Calculated surface energy and mean nearest-neighbour distance of films that contain carbon

This table contains surface energy and mean nearest-neighbour distance of 13 films that contain carbon. The values come from PET-OMAD-S calculations run in UPET.

```
crystal,crystal structure,film,surface energy (J/m²),mean nearest-neighbour distance (Å)
Hf3CN2(100),C2/m,14.6 Å,3.5,2.20
Zr2NbC2N(10-10),P-3m1,11.2 Å,3.5,2.17
TaC(110),rock salt,7.8 Å,3.5,2.14
Hf2TiC3(10-10),P-3m1,8.3 Å,3.8,2.12
HfTaC2(10-10),R-3m,3.7 Å,3.1,2.12
MoC(11-20),WC type,8.8 Å,3.6,2.11
TiTaC2(110),P4/mmm,4.4 Å,2.0,2.09
Ta4NbC5(100),C2/m,4.6 Å,3.9,2.06
TiC(0001),P6_3/mmc,4.3 Å,1.8,1.99
SiGe2C(11-20),P3m1,3.6 Å,0.7,1.98
VMoC2(10-10),R-3m,5.2 Å,2.9,1.95
B2CS(11-20),R3m,8.7 Å,1.2,1.64
CdCN2(110),I-42d,13.8 Å,0.3,1.45
```

The largest mean nearest-neighbour distance in the table belongs to Hf3CN2(100) (2.20 Å), the smallest to CdCN2(110) (1.45 Å). Crystals with a higher surface energy tend to have a larger mean nearest-neighbour distance as well. Compared with Hf3CN2(100), Ta4NbC5(100) has a higher surface energy (3.9 J/m² against 3.5 J/m²) but a smaller mean nearest-neighbour distance (2.06 Å against 2.20 Å), contrary to the tendency.